Films with (110) faces with their calculated surface energy and electron affinity

Below are 6 films with (110) faces with their surface energy and electron affinity. The values come from vdW-DF-C09 calculations run in SIESTA.

```
crystal       crystal structure    film  surface energy (J/m²)  electron affinity (eV)
GaAs(110)           zinc blende  12.1 Å                   0.81                     3.9
GaAgSe2(110)              I-42d   4.2 Å                   0.43                     3.9
InSb(110)           zinc blende  11.5 Å                   0.54                     3.9
CdTe(110)           zinc blende   7.0 Å                   0.43                     3.6
MgZnO2(110)              P4/mmm  10.7 Å                   1.24                     3.1
KH(110)               rock salt   7.9 Å                   0.44                     0.3
```

No clear trend links the electron affinities to the surface energies in these data.